**Crystals that contain zirconium: band gap and effective electron mass**

The following band gap and effective electron mass of 8 crystals that contain zirconium come from calculations I ran in SIESTA with LDA+U. The crystal structures were relaxed beforehand with r2SCAN. Note on the table: the mean atomic mass is taken from the formula and is not a calculated quantity.

```
crystal           structure  band gap (eV)  mean atomic mass (u)  electron mass (mₑ)
PbZrO3     cubic perovskite           2.24                    69                 0.3
ZrTiPb2O6              Pmm2           2.31                    65                 0.3
MgZrO3                 P4mm           2.33                    33                 0.4
ZrSi2GeO8               P-1           2.35                    29                 0.6
ZrTiPb2O6              Amm2           2.71                    65                 0.3
BaZrO3                 I4/m           3.39                    55                 2.6
ZrHfO4                   Pc           3.75                    56                 1.8
MgZr2O5                Cmcm           4.21                    36                 1.5
```

Of all entries, MgZr2O5 shows the largest band gap (4.21 eV) and PbZrO3 the smallest (2.24 eV). On the whole, the effective electron mass rises with the band gap, though not for every pair.

ZrTiPb2O6 (Amm2) goes against this. Its band gap is larger than that of MgZrO3 (2.71 eV against 2.33 eV), yet its effective electron mass is smaller (0.3 mₑ against 0.4 mₑ). I see the same kind of exception when comparing MgZr2O5 with BaZrO3. The band gap of MgZr2O5 is larger, 4.21 eV against 3.39 eV, yet the effective electron mass of MgZr2O5 is smaller, 1.5 mₑ against 2.6 mₑ for BaZrO3. I find a mean band gap of 2.42 eV for the 3 crystals that contain lead and of 3.21 eV for the remainder.